# Volume per atom, Young's modulus, maximum atomic spin moment and Poisson's ratio of crystals of three elements: calculated values

Please find below the volume per atom, Young's modulus, maximum atomic spin moment and Poisson's ratio of 7 crystals of three elements, which I calculated with r2SCAN in the unnamed plane-wave code.

| crystal | structure | volume per atom (Å³) | Young's modulus (GPa) | max. spin moment of an atom (μB) | Poisson's ratio |
|---|---|---|---|---|---|
| MnGaCo2 | Heusler | 11.433 | 259 | 2.94 | 0.2712 |
| FeCo2Ge | Heusler | 11.592 | 264 | 3.14 | 0.2912 |
| FeCo2Pb | Heusler | 14.015 | 156 | 3.20 | 0.3375 |
| TiAl2Pt | Heusler | 14.926 | 188 | 1.46 | 0.2961 |
| Cr2Pd3Pt5 | Pm | 14.927 | 173 | 3.33 | 0.3613 |
| CrPdPt3 | Cm | 14.954 | 183 | 3.28 | 0.3592 |
| BaMnF6 | Fm-3m | 21.120 | 41 | 2.57 | 0.3493 |

The Young's modulus is highest for FeCo2Ge and lowest for BaMnF6, at 264 GPa and 41 GPa. The volume per atom and the Young's modulus tend to move in opposite directions: crystals with a larger volume per atom mostly show a lower Young's modulus. For CrPdPt3 and FeCo2Pb the tendency is reversed. The volume per atom is 14.954 Å³ for CrPdPt3 and 14.015 Å³ for FeCo2Pb, while the Young's modulus is 183 GPa and 156 GPa, so that the Young's modulus of CrPdPt3 is higher despite its larger volume per atom.